### Comparing density, band gap, volume per atom and density of states near the Fermi level in crystals of four elements

What the table holds is the density, band gap, volume per atom and density of states near the Fermi level of 14 crystals of four elements, and every value comes from an r2SCAN+D3(BJ)-ATM calculation run in the unnamed plane-wave code.

```
crystal     structure  density (g/cm³)  band gap (eV)  volume per atom (Å³)  DOS within 0.2 eV of the Fermi level (states/eV per atom)
HfTiSi3Ge          C2            6.937           0.00                 15.29                                                        0.3
In2CuSnO6       P-6m2            6.796           0.00                 12.41                                                        0.1
ZrTi2VSi4        Pmmm            4.950           0.00                 14.69                                                        0.5
HfTiCN           P3m1            9.272           0.00                 11.30                                                        0.5
TaWMo2As4        Pmm2           10.905           0.00                 16.30                                                        0.5
NbWSeS3          P3m1            6.411           0.00                 19.51                                                        0.4
TaWMo2P4         Pmm2            9.654           0.00                 14.63                                                        0.4
HfMoCN           P3m1           11.247           0.00                 11.09                                                        0.4
TaWMo2N4         Pmm2           12.431           0.00                 10.23                                                        0.5
NbW2CN2            Cm           13.313           0.00                 10.41                                                        0.3
TiNb4CN4          R3m            7.674           0.00                 10.55                                                        0.4
SrPdS2O          Cmcm            4.939           0.00                 18.44                                                        0.4
InAgTeO          P3m1            6.812           0.00                 22.32                                                        0.4
Nb2PdSe2S4       C2/m            5.229           0.00                 20.41                                                        0.2
```

There's a trend here: go to a higher density and the volume per atom tends to be smaller. Not every pair fits. With 10.905 g/cm³, TaWMo2As4 has a higher density than In2CuSnO6 (6.796 g/cm³), and still its volume per atom of 16.30 Å³ is larger than that of In2CuSnO6, 12.41 Å³. Even with the larger volume per atom, TaWMo2As4 comes out denser than In2CuSnO6. Its atoms are heavier on average (107 u against 51 u), and with density being mean atomic mass over volume per atom, that is what does it. Nothing in the table has a volume per atom above that of InAgTeO, 22.32 Å³, or below that of TaWMo2N4, 10.23 Å³. The 5 crystals that contain nitrogen have a mean volume per atom of 10.72 Å³, and the rest a mean of 17.11 Å³. For TaWMo2N4 10.23 Å³, TaWMo2P4 14.63 Å³, TaWMo2As4 16.30 Å³, where one element steps down a group, the volume per atom increases from each crystal to the next. Calculations like these do not tell us whether every one of these crystals can actually be made, and some exist only on paper.